Transverse speed of sound, elastic constant C11, bulk modulus and elastic constant C33 of crystals of space group R-3m

The transverse speed of sound, elastic constant C11, bulk modulus and elastic constant C33 shown here for 13 crystals of space group R-3m were not measured but calculated, with SevenNet-l3i5 as implemented in SevenNet 0.13.0.

```
crystal       transverse speed of sound (km/s)  C11 (GPa)  bulk modulus (GPa)  C33 (GPa)
Cs4NbGaBr12                              0.902      12.81                   7         10
KInSe2                                   1.820      56.95                  33         55
ScAlSiO                                  3.088     136.99                  84         80
Al2AsP                                   3.158     133.06                  90        142
Ti2Al3                                   1.869      83.44                  78        152
NiIrSi4                                  1.461     155.41                 140        212
Ba3Zr2Nb2O12                             4.017     274.19                 159        259
NaAlO2                                   5.002     303.93                 141        275
Mg5Zn2O7                                 4.248     276.84                 150        283
YInN2                                    3.298     291.98                 169        284
ZrGe5N8                                  4.309     379.82                 192        319
Hf2SiGe3N8                               2.985     339.62                 222        354
Zr2Hf2C3N                                3.796     419.14                 232        396
```

Of the crystals in the table, Zr2Hf2C3N had the highest bulk modulus, at 232 GPa, and Cs4NbGaBr12 the lowest, at 7 GPa. The elastic constant C33 and the bulk modulus tended to rise together: where the elastic constant C33 was higher, the bulk modulus was usually higher as well. This did not hold for Ti2Al3 and ScAlSiO. The elastic constant C33 of Ti2Al3, 152 GPa, exceeded that of ScAlSiO, 80 GPa, but the bulk modulus of Ti2Al3 was lower, at 78 GPa against 84 GPa. Averaged over the 4 crystals that contain nitrogen, the bulk modulus was 204 GPa, compared with 98 GPa for the remaining crystals.

Calculations of this kind did not establish whether all of these crystals could be made, and some of them existed only on paper.